The following table holds calculated volume per atom and density for 14 crystals of three elements. The calculations used PBEsol and were run in VASP.

\begin{tabular}{lrrr}
\hline
crystal & structure & volume per atom (Å³) & density (g/cm³) \\
\hline
In3Au5O4 & C2/m & 19.04 & 10.124 \\
Y2Ga3Sb5 & Imm2 & 29.49 & 5.607 \\
Al2CuSn & P4mm & 17.30 & 5.670 \\
NiSiN2 & P3m1 & 9.73 & 4.899 \\
Cu3BiS4 & P-43m & 19.74 & 5.551 \\
Co4BC & Fdd2 & 8.96 & 7.989 \\
Nd2TeO2 & I4/mmm & 19.78 & 7.523 \\
ScPbSe2 & P4/mmm & 24.35 & 6.992 \\
Mg3CuO4 & Cm & 10.95 & 3.800 \\
AlInSe2 & I4/mcm & 23.83 & 5.222 \\
GaIn3N4 & P3m1 & 14.47 & 6.747 \\
Ba2SeS & R-3m & 33.38 & 4.797 \\
ZrWN2 & P-6 & 11.45 & 10.991 \\
Ta3Nb4P7 & C2/m & 15.54 & 8.633 \\
\hline
\end{tabular}

Of the crystals in the table, Ba2SeS has the largest volume per atom, 33.38 Å³, and Co4BC the smallest volume per atom, 8.96 Å³. Between density and volume per atom, the values in the table reveal no clear connection. The density equals the mean atomic mass divided by the volume per atom. With the mass in u and the volume in Å³, multiplying the quotient by 1.6605 gives the density in g/cm³. Although the density of Y2Ga3Sb5 (5.607 g/cm³) is close to that of Al2CuSn (5.670 g/cm³), their volumes per atom differ clearly, at 29.49 Å³ and 17.30 Å³. Averaged over the 3 crystals that contain selenium, the volume per atom is 27.19 Å³. Over the remaining crystals it is 16.04 Å³.